For this table we took 7 crystals that contain mercury and ran LDA calculations in CP2K to get their volume per atom, formation energy and minimum optical phonon frequency. Mean atomic mass was taken straight from the formula rather than from the calculations.

| crystal | volume per atom (Å³) | formation energy (eV/atom) | mean atomic mass (u) | min. optical phonon at Γ (cm⁻¹) |
|---|---|---|---|---|
| ZnHgSeS (Pmm2) | 23.10 | -0.5028 | 94.25 | 35 |
| ZnHgSeS (P3m1) | 23.18 | -0.4909 | 94.25 | 18 |
| ZnHgSe2 (P3m1) | 24.84 | -0.4065 | 105.98 | 30 |
| Hg2SeS (P3m1) | 26.43 | -0.2270 | 128.05 | 21 |
| Hg4Te3Se (P-4m2) | 32.43 | -0.1516 | 158.02 | 16 |
| Zn2HgSbP (P4mm) | 22.25 | 0.1477 | 96.82 | 22 |
| Zn2InHg (F-43m) | 19.27 | 0.1909 | 111.54 | 55 |

- Of all the crystals, Zn2InHg had the highest minimum optical phonon frequency, 55 cm⁻¹, and Hg4Te3Se had the lowest minimum optical phonon frequency, 16 cm⁻¹.
- We saw minimum optical phonon frequency run against volume per atom in the main, so that a larger volume per atom usually went with a lower minimum optical phonon frequency.
- An exception we marked was ZnHgSeS (Pmm2). Its volume per atom of 23.10 Å³ was larger than the 22.25 Å³ of Zn2HgSbP, but its minimum optical phonon frequency of 35 cm⁻¹ came out higher than the 22 cm⁻¹ of Zn2HgSbP.
- The volume per atom alone did not settle the minimum optical phonon frequency. ZnHgSeS (Pmm2) at 23.10 Å³ and ZnHgSeS (P3m1) at 23.18 Å³ were close in volume per atom, yet their minimum optical phonon frequencies were 35 cm⁻¹ and 18 cm⁻¹.